## Table: maximum atomic spin moment and gap between filled and empty levels of point defects in crystals that contain silicon

The table below lists the maximum atomic spin moment and gap between filled and empty levels of 9 point defects in crystals that contain silicon, calculated with HSE06@PBE in GPAW 26.7.0. Structural relaxation was done beforehand, with PBEsol.

| crystal | crystal structure | defect | max. spin moment of an atom (μB) | gap between filled and empty levels (eV) |
|---|---|---|---|---|
| SiO2 | C2 | H-doped, cell of 24 atoms | 0.3 | 2.926 |
| Zr2SiGeO8 | I-4 | Ta-doped, cell of 24 atoms | 0.7 | 1.813 |
| SiGeN2O | Cm | P-doped, cell of 30 atoms | 0.3 | 2.150 |
| SiSeS | P1 | 25% P | 0.3 | 1.306 |
| Si3Ge3N8 | Pm | 6.25% O | 0.2 | 1.149 |
| Si2N2O | Cmc2_1 | Cl-doped, cell of 30 atoms | 0.2 | 1.121 |
| Si3GeO8 | C2 | Si vacancy (site 1 of 2), cell of 23 atoms | 0.6 | 2.056 |
| Al2SiO5 | P-1 | Si vacancy (site 1 of 2), cell of 31 atoms | 0.5 | 1.694 |
| Si2CN4 | Aea2 | N-on-C antisite, cell of 28 atoms | 0.2 | 2.362 |

Of the crystals in the table, H-doped SiO2 has the largest gap between filled and empty levels (2.926 eV) and Cl-doped Si2N2O the smallest gap between filled and empty levels (1.121 eV). No clear trend links the maximum atomic spin moment to the gap between filled and empty levels in these results.